## Calculated band gap, mean nearest-neighbour distance, surface energy and electron affinity of films with (001) faces that contain chlorine

Here we look at 7 films with (001) faces that contain chlorine. Their band gap, mean nearest-neighbour distance, surface energy and electron affinity were calculated with PBEsol, using VASP 6.6.1, and are collected in the table.

```
crystal         crystal structure    film  band gap (eV)  mean nearest-neighbour distance (Å)  surface energy (J/m²)  electron affinity (eV)
AgCl(001)               rock salt  21.8 Å           0.80                                2.706                   0.20                     4.5
CdBiS2Cl(001)                Pnma   6.3 Å           1.05                                2.599                   0.50                     4.4
Na5Br2Cl3(001)               C2/m  12.8 Å           4.48                                2.761                   0.23                     2.1
CsCl(001)               rock salt  10.4 Å           4.73                                3.419                   0.10                     1.1
RbCl(001)               rock salt  13.1 Å           4.80                                3.245                   0.12                     1.3
NaClO3(001)                P2_1/m  12.4 Å           5.01                                1.700                   0.10                     1.7
NaCl(001)               rock salt   5.6 Å           5.09                                2.761                   0.16                     1.7
```

On the whole, a larger electron affinity goes with a higher surface energy in this table. Not every pair follows this. Although NaClO3(001) has a larger electron affinity than RbCl(001) (1.7 eV against 1.3 eV), its surface energy is lower (0.10 J/m² against 0.12 J/m²).